Calculated values of change in volume per atom and distance to the site's neighbours for 10 point defects in crystals that contain carbon follow. Method: MACE-MPA-0, program: MACE.

\begin{tabular}{lrrrr}
\hline
crystal & crystal structure & defect & change in volume (\%) & mean distance to neighbours (Å) \\
\hline
Si4PbC5 & R3m & B-doped, cell of 30 atoms & 0.111 & 1.9765 \\
SiC & R3m & 14.3\% N & -0.694 & 1.9573 \\
TiNb2C3 & P-3m1 & 8.33\% N & -0.374 & 2.2663 \\
KAuC2N2 & R-3 & Ba-doped, cell of 36 atoms & 2.241 & 2.8252 \\
Ti3W3C5 & Cm & Hf-doped, cell of 33 atoms & 1.287 & 2.2143 \\
Nb2Mo2CN3 & P3m1 & 12.5\% V & -1.232 & 2.1873 \\
Zn2C & rutile & Co-doped, cell of 24 atoms & -2.261 & 1.9699 \\
TaNbCN & P3m1 & 11.1\% O & 0.363 & 2.3030 \\
KCaCO3F & P-6m2 & Rb-doped, cell of 28 atoms & 1.554 & 2.9440 \\
Si3C & P3m1 & N-doped, cell of 36 atoms & 0.393 & 2.0435 \\
\hline
\end{tabular}

The distance to the site's neighbours is largest for Rb-doped KCaCO3F at 2.9440 Å and smallest for SiC with 14.3% N at 1.9573 Å. The change in volume per atom and the distance to the site's neighbours tend to increase together across the table. Compare N-doped Si3C with TiNb2C3 with 8.33% N: change in volume per atom 0.393 % and -0.374 %, distance to the site's neighbours 2.0435 Å and 2.2663 Å. Here the larger change in volume per atom comes with the smaller distance to the site's neighbours. Averaged over the 3 crystals that contain silicon, the distance to the site's neighbours is 1.9924 Å. The remaining entries average 2.3871 Å.